### Computed values of shear modulus and volume per atom for crystals of four elements

In the following table I have gathered the shear modulus and volume per atom of 14 crystals of four elements, which were obtained from MACE-MPA-0 calculations carried out in MACE. It should be said that the mean atomic mass does not come from the calculations but simply from the formula of each crystal.

| crystal | structure | shear modulus (GPa) | volume per atom (Å³) | mean atomic mass (u) |
|---|---|---|---|---|
| Y2AsPO8 | I-42d | 14 | 26.610 | 34.31 |
| ScAl3In2N6 | P3m1 | 62 | 13.018 | 36.63 |
| TiCr2MoN4 | P2/m | 79 | 9.063 | 37.98 |
| KMg2InS4 | I-42m | 11 | 25.913 | 41.35 |
| K3TaSb2O9 | Cmmm | 105 | 13.065 | 45.72 |
| Ni3PdSi3Ge | Pm | 65 | 13.168 | 54.92 |
| Cs2NbSbO6 | Fm-3m | 94 | 14.532 | 57.65 |
| Al3BiAsP | Imm2 | 26 | 24.983 | 65.97 |
| Co6PtRuC2 | P4/mmm | 107 | 10.572 | 67.38 |
| FeCoNiPd | Pmmm | 91 | 12.527 | 69.97 |
| Co2PtIrSi4 | Pm | 87 | 13.327 | 77.19 |
| GdY2SbC | P4/mmm | 37 | 23.673 | 93.77 |
| Co4CuPdPt2 | P2/m | 89 | 13.113 | 99.48 |
| LaAgTeS | P2_1/c | 23 | 25.730 | 101.61 |

The shear modulus ranges from 11 GPa for KMg2InS4, which has the lowest shear modulus, up to 107 GPa for Co6PtRuC2, which has the highest shear modulus. Crystals with a higher shear modulus tend to have a smaller volume per atom, although this is a general tendency and not a strict rule. Not all crystals fit this pattern, as the case of Cs2NbSbO6 and ScAl3In2N6 shows: the shear modulus of Cs2NbSbO6 is higher (94 GPa against 62 GPa), while its volume per atom is larger (14.532 Å³ against 13.018 Å³). Among the 4 crystals that contain cobalt, the shear modulus averages 94 GPa, whereas the other crystals average 52 GPa.

However, such calculations say nothing about whether all of these crystals can be made, and some exist only as theoretical structures.